### Substitution energy and distance to the site's neighbours in germanium-doped crystals

This table covers 18 germanium-doped crystals. It shows substitution energy and distance to the site's neighbours. Each value is a MACE-MPA-0+D3(BJ) result from MACE 0.3.16.

| crystal | crystal structure | defect | substitution energy (eV) | mean distance to neighbours (Å) |
|---|---|---|---|---|
| Y3AlN4 | R-3m | Ge-doped, cell of 32 atoms | 5.86 | 2.6155 |
| Al3InO6 | R3 | Ge-doped, cell of 40 atoms | 4.46 | 1.9331 |
| ScInN2 | R-3m | Ge-doped, +1.2% biaxial strain in the (0001) plane, cell of 28 atoms | 4.35 | 2.4818 |
| AlCuO2 | R-3m | Ge-doped, +0.8% biaxial strain in the (0001) plane, cell of 28 atoms | 4.25 | 1.9267 |
| MoSe2 | P6_3/mmc | Ge-doped, cell of 24 atoms | 3.71 | 2.6093 |
| Al2GaInN4 | I-4 | Ge-doped, cell of 32 atoms | 2.59 | 1.8956 |
| AlBN2 | P3m1 | Ge-doped, cell of 36 atoms | 1.52 | 1.8193 |
| Ga6AsN5 | P31m | Ge-doped, cell of 36 atoms | 0.97 | 1.9248 |
| Al4TeSe2S | P3m1 | Ge-doped, +0.75% biaxial strain in the (0001) plane, cell of 32 atoms | 0.97 | 2.4881 |
| GaIn5S6 | – | Ge-doped, sheet, cell of 36 atoms | 0.75 | 2.4075 |
| AlSb | zinc blende | Ge-doped, cell of 32 atoms | 0.69 | 2.4889 |
| GaInAs2 | R3m | Ge-doped, cell of 28 atoms | 0.68 | 2.4732 |
| TaAs | I4_1md | Ge-doped, cell of 36 atoms | 0.66 | 2.6090 |
| In3P2N | Pm | Ge-doped, cell of 24 atoms | 0.53 | 2.5579 |
| LiZnPS4 | I-4 | Ge-doped, cell of 35 atoms | 0.30 | 2.2147 |
| FeAg2SnS4 | Fmm2 | Ge-doped, cell of 32 atoms | 0.30 | 2.2896 |
| MnBi2Te4 | – | Ge-doped, sheet, cell of 28 atoms | 0.04 | 2.9668 |
| SrSi2 | P4_132 | Ge-doped, cell of 24 atoms | -0.01 | 2.4426 |

Of all the crystals here, Ge-doped MnBi2Te4 has the largest distance to the site's neighbours. Its value is 2.9668 Å. The smallest distance to the site's neighbours is that of Ge-doped AlBN2, 1.8193 Å. Distance to the site's neighbours and substitution energy do not follow each other in any clear way in this set.

Of the crystals listed, 7 contain aluminium. On average their distance to the site's neighbours is 2.1667 Å, against 2.4525 Å for the rest. Ge-doped ScInN2 and Ge-doped SrSi2 have nearly the same distance to the site's neighbours, 2.4818 Å and 2.4426 Å. Their substitution energy differs clearly: 4.35 eV against -0.01 eV.

Each defect is neutral. The energies count atoms as exchanged with the pure elements.